For 12 crystals that contain potassium, the band gaps were calculated with PBE in ABINIT, and the results are collected in the table. Unlike the other columns, the mean atomic mass is not calculated but taken from the formula of each crystal.

```
crystal        structure  mean atomic mass (u)  band gap (eV)
KAu2            P6_3/mmc                   144            0.0
KW             CsCl type                   111            0.0
KOs2S6             Fd-3m                    68            0.0
K2Be2BiAs          P-6m2                    63            0.2
KCuO              P4/mmm                    40            0.4
Cs3KAg2Sb2            Pm                   112            1.1
K2TaNbO6          P4/mmm                    45            1.6
K4SnS4             P-43m                    45            1.8
K2S         antifluorite                    37            2.3
KScTi2O6            Amm2                    28            2.5
KI             CsCl type                    83            3.2
KCaCO3F            P-6m2                    23            4.4
```

The mean atomic mass and the band gap broadly move in opposite directions: where the mean atomic mass is higher, the band gap is mostly smaller. One counterexample is KI, whose mean atomic mass of 83 u is higher than that of KCuO (40 u), although its band gap, 3.2 eV, is larger than the 0.4 eV of KCuO.